# Computed mean nearest-neighbour distance, minimum direct gap and ionisation energy for films with (010) faces that contain arsenic

The table below lists the mean nearest-neighbour distance, minimum direct gap and ionisation energy of 16 films with (010) faces that contain arsenic, calculated with r2SCAN in VASP.

| crystal | crystal structure | film | mean nearest-neighbour distance (Å) | minimum direct gap (eV) | ionisation energy (eV) |
|---|---|---|---|---|---|
| Al2GaAs3(010) | Imm2 | 12.1 Å | 2.4395 | 1.99 | 5.425 |
| In4AsP3(010) | Cm | 4.2 Å | 2.4989 | 2.25 | 5.732 |
| Ga2InAsP2(010) | Cm | 4.0 Å | 2.3472 | 2.20 | 5.629 |
| AlGa2As3(010) | Cmc2_1 | 6.9 Å | 2.4010 | 1.72 | 5.362 |
| ZnAsS(010) | Pnma | 3.7 Å | 2.2925 | 1.23 | 5.192 |
| LaAsTe(010) | Pnma | 4.1 Å | 2.7761 | 0.65 | 5.180 |
| AlGa2As2P(010) | Imm2 | 11.9 Å | 2.3837 | 1.85 | 5.427 |
| AlGaInAs3(010) | Imm2 | 4.1 Å | 2.4305 | 1.71 | 5.454 |
| Al3AsP2(010) | Imm2 | 11.8 Å | 2.3549 | 2.00 | 5.736 |
| AlGa4As5(010) | Cm | 8.1 Å | 2.4333 | 1.55 | 5.306 |
| Al2GaSb2As(010) | Imm2 | 6.4 Å | 2.5443 | 0.67 | 5.178 |
| Al4GaSb4As(010) | Cm | 8.7 Å | 2.5687 | 1.10 | 5.137 |
| B3SbAs2(010) | Imm2 | 20.9 Å | 2.0975 | 1.28 | 4.816 |
| Al4GaAs5(010) | Cm | 4.0 Å | 2.3843 | 2.42 | 5.854 |
| Ga3As2P(010) | Imm2 | 17.8 Å | 2.3869 | 1.56 | 5.229 |
| GaIn2SbAs2(010) | Cm | 6.4 Å | 2.5561 | 0.98 | 4.996 |

Of the crystals listed, Al4GaAs5(010) has the highest ionisation energy, at 5.854 eV, and B3SbAs2(010) has the lowest, at 4.816 eV. Crystals with a larger minimum direct gap generally have a higher ionisation energy as well. Compared with LaAsTe(010), B3SbAs2(010) has a larger minimum direct gap (1.28 eV versus 0.65 eV) but a lower ionisation energy (4.816 eV versus 5.180 eV), contrary to the general pattern. A further exception is Al2GaAs3(010), whose minimum direct gap of 1.99 eV is larger than the 1.71 eV of AlGaInAs3(010), yet whose ionisation energy of 5.425 eV is lower than that of AlGaInAs3(010) (5.454 eV). A mean ionisation energy of 5.032 eV is found for the 4 crystals that contain antimony, against 5.460 eV for all others in the table.